**Band gaps for a set of crystals that contain silicon**

Below are calculated values of the band gaps for 8 crystals that contain silicon. The method is G0W0@PBE, and the program is VASP. The crystal structures had been relaxed with r2SCAN before these calculations. The mean atomic mass in the table was not calculated. It is taken from the formula.

| crystal | structure | band gap (eV) | mean atomic mass (u) |
|---|---|---|---|
| MgSiN2 | P3m1 | 3.276 | 20.10 |
| Ca3SiS | P3m1 | 1.493 | 36.08 |
| Zr3SiO8 | P2/m | 4.340 | 35.81 |
| SiGeO4 | P2_1 | 7.699 | 27.45 |
| SiGeO4 | I-4 | 7.990 | 27.45 |
| CrSi2 | P6_422 | 0.502 | 36.06 |
| SiGe3O8 | P2/m | 4.629 | 31.16 |
| Si2CO6 | C2 | 9.331 | 18.24 |

The table shows an inverse link. A higher mean atomic mass mostly comes with a smaller band gap. The tendency fails for SiGe3O8 and MgSiN2. Of the two, SiGe3O8 has the higher mean atomic mass, with 31.16 u against 20.10 u. But the band gap of SiGe3O8 is larger: 4.629 eV against 3.276 eV.